## Table of lattice parameter a and minimum direct gap for crystals with the rutile structure that contain oxygen

The following values of lattice parameter a and minimum direct gap were obtained from LDA calculations in GPAW for 6 crystals with the rutile structure that contain oxygen.

| crystal | a (Å) | minimum direct gap (eV) |
|---|---|---|
| Na2O | 5.121 | 1.147 |
| CeO2 | 5.032 | 2.279 |
| TiO2 | 4.554 | 1.852 |
| SiO2 | 4.173 | 5.580 |
| Li2O | 4.268 | 3.423 |
| HfO2 | 4.788 | 3.844 |

The largest lattice parameter a in the table belongs to Na2O, at 5.121 Å, and the smallest to SiO2, at 4.173 Å. Crystals with a larger lattice parameter a tend to have a smaller minimum direct gap. The tendency does not hold for every pair. For CeO2, the lattice parameter a is larger than for TiO2 (5.032 Å and 4.554 Å), but the minimum direct gap is larger (2.279 eV and 1.852 eV).